### Calculated maximum shift of a host atom, defect formation energy and outward shift of the neighbours of point defects in crystals that contain aluminium

The table below lists the maximum shift of a host atom, defect formation energy and outward shift of the neighbours of 11 point defects in crystals that contain aluminium, calculated with PBE in VASP 6.6.1.

| crystal | crystal structure | defect | max. shift of a host atom (Å) | defect formation energy (eV) | mean outward shift of neighbours (Å) |
|---|---|---|---|---|---|
| GaAlN2 | Cm | Al vacancy (site 1 of 3), cell of 35 atoms | 0.24 | 8.92 | 0.2 |
| YAl2InN4 | P-42m | Y vacancy, cell of 31 atoms | 0.15 | 7.75 | 0.1 |
| CdAl2O4 | spinel | Cd vacancy, cell of 27 atoms | 0.07 | 4.81 | 0.0 |
| ScAlGaN3 | P3m1 | Ga-on-Sc antisite, cell of 24 atoms | 0.05 | 3.67 | 0.0 |
| AlGa4InN6 | P3m1 | In-on-Ga antisite (site 2 of 4), cell of 36 atoms | 0.19 | 1.34 | 0.2 |
| GaAl3As4 | P2/m | Al-on-As antisite (next to 5 Al and 1 Ga), cell of 32 atoms | 0.32 | 1.18 | 0.1 |
| AlMo3 | Pm-3n | Mo-on-Al antisite, cell of 32 atoms | 0.02 | 0.83 | 0.0 |
| Al7Cu | R-3m | Al-on-Cu antisite, cell of 32 atoms | 0.10 | 0.04 | 0.0 |
| AlAg | R-3m | Ag-on-Al antisite, cell of 32 atoms | 0.07 | 0.00 | 0.0 |
| TiAlNi6 | P4/mmm | Ti-on-Al antisite, cell of 32 atoms | 0.01 | -0.09 | 0.0 |
| TiAl6W | P4/mmm | Ti-on-W antisite, cell of 32 atoms | 0.01 | -1.22 | 0.0 |

For the 4 crystals in the table that contain gallium, the mean maximum shift of a host atom comes to 0.20 Å. The remaining crystals have a mean of 0.06 Å. In general, the maximum shift of a host atom tends to be larger where the outward shift of the neighbours is larger, though not in every case. For the In-on-Ga antisite in AlGa4InN6 (outward shift of the neighbours 0.2 Å, maximum shift of a host atom 0.19 Å) and the Al-on-As antisite in GaAl3As4 (outward shift of the neighbours 0.1 Å, maximum shift of a host atom 0.32 Å), the tendency fails: the larger outward shift of the neighbours belongs to the In-on-Ga antisite in AlGa4InN6, yet its maximum shift of a host atom is smaller.